### The ionisation energy, mean nearest-neighbour distance and surface energy of films with (11-20) faces that contain fluorine

This table gives the ionisation energy, mean nearest-neighbour distance and surface energy for 10 films with (11-20) faces that contain fluorine. The values come from calculations with PBE, done in GPAW 26.7.0.

| crystal | crystal structure | film | ionisation energy (eV) | mean nearest-neighbour distance (Å) | surface energy (J/m²) |
|---|---|---|---|---|---|
| Cs2IF(11-20) | R-3m | 9.6 Å | 5.156 | 3.0952 | 0.03 |
| BaSrF4(11-20) | R-3m | 6.5 Å | 6.157 | 2.5171 | 0.45 |
| PbClF(11-20) | P6_3/mmc | 4.3 Å | 6.994 | 2.4685 | 0.14 |
| Pb2PF(11-20) | R-3m | 4.2 Å | 4.092 | 2.4590 | 0.24 |
| Sr2ClF3(11-20) | R3m | 4.2 Å | 6.728 | 2.4304 | 0.37 |
| BaCaF4(11-20) | R-3m | 4.2 Å | 6.841 | 2.3262 | 0.30 |
| YAgF4(11-20) | R-3m | 7.9 Å | 6.162 | 2.2292 | 0.38 |
| NaYF4(11-20) | R-3m | 7.9 Å | 7.879 | 2.1946 | 0.42 |
| LuF3(11-20) | P-3m1 | 7.7 Å | 8.322 | 2.1598 | 0.38 |
| BaGeF6(11-20) | R-3m | 7.5 Å | 9.084 | 1.9554 | 0.19 |

The ionisation energy is highest for BaGeF6(11-20), with 9.084 eV. It is lowest for Pb2PF(11-20), with 4.092 eV. Crystals with a larger mean nearest-neighbour distance mostly have a lower ionisation energy. There are exceptions. PbClF(11-20) does not fit the pattern when set beside YAgF4(11-20). Its mean nearest-neighbour distance is larger (2.4685 Å against 2.2292 Å). Its ionisation energy is higher (6.994 eV against 6.162 eV). PbClF(11-20) and Pb2PF(11-20) are close in mean nearest-neighbour distance (2.4685 Å, 2.4590 Å). They differ clearly in ionisation energy (6.994 eV, 4.092 eV).